We ran PBEsol in Quantum ESPRESSO on 6 point defects in crystals that contain carbon. What came out is the density of states near the Fermi level and maximum atomic spin moment you see in the table.

```
crystal,crystal structure,defect,DOS within 0.4 eV of the Fermi level (states/eV per atom),max. spin moment of an atom (μB)
TaSi3C4,P3m1,"V-doped, cell of 32 atoms",0.338,0.4
MoSiC2,P-4m2,25% Cr,0.547,1.9
WSiC2,R3m,14.3% Fe,0.428,1.8
SrFeCO2,P4/mmm,16.7% N,0.401,2.0
V2CO2,–,"Fe-doped, sheet, cell of 20 atoms",0.662,2.5
CrW3C2N2,Fmm2,"W vacancy (next to 4 C and 2 N), −2.4% biaxial strain in the (001) plane, cell of 23 atoms",0.322,0.7
```

The density of states near the Fermi level runs from 0.322 states/eV per atom for the W vacancy in CrW3C2N2 up to 0.662 states/eV per atom for Fe-doped V2CO2. Now compare the maximum atomic spin moment with the density of states near the Fermi level. A larger maximum atomic spin moment mostly comes with a higher density of states near the Fermi level. Here's an exception. The maximum atomic spin moment of SrFeCO2 with 16.7% N, 2.0 μB, is larger than the 1.9 μB of MoSiC2 with 25% Cr. Even so, the density of states near the Fermi level of SrFeCO2 with 16.7% N is lower: 0.401 states/eV per atom, where MoSiC2 with 25% Cr has 0.547 states/eV per atom.